**Sheets that contain bromine and their minimum direct gap, effective electron mass and energy above the bulk**

Listed below are 9 sheets that contain bromine together with their minimum direct gap, effective electron mass and energy above the bulk. These values were obtained from calculations with PBE+D3(BJ) performed in VASP.

| crystal | form | minimum direct gap (eV) | electron mass (mₑ) | energy above the bulk (J/m²) |
|---|---|---|---|---|
| WPBr | single layer | 0.42 | 1.402 | 1.01 |
| CuTeBr | single layer | 0.86 | 1.614 | 0.40 |
| ZrAsBr | single layer | 1.77 | 1.744 | 0.40 |
| AuBr | 2 layers | 1.70 | 0.761 | 0.31 |
| NbSe2Br2 | single layer | 1.08 | 0.952 | 0.30 |
| AgSbBr4 | 2 layers | 1.41 | 0.432 | 0.22 |
| Cd3HgBr3Cl5 | 2 layers | 2.55 | 0.558 | 0.20 |
| YBr3 | single layer | 4.04 | 1.206 | 0.17 |
| BiBr3 | single layer | 3.13 | 0.501 | 0.17 |

Among these crystals, WPBr had the smallest minimum direct gap (0.42 eV) and YBr3 the largest (4.04 eV). On the whole, the energy above the bulk decreased as the minimum direct gap increased, so that crystals with a larger minimum direct gap mostly had a lower energy above the bulk. This did not hold for ZrAsBr and NbSe2Br2. The minimum direct gap of ZrAsBr, 1.77 eV, exceeded that of NbSe2Br2, 1.08 eV, but the energy above the bulk of ZrAsBr was higher, at 0.40 J/m² against 0.30 J/m².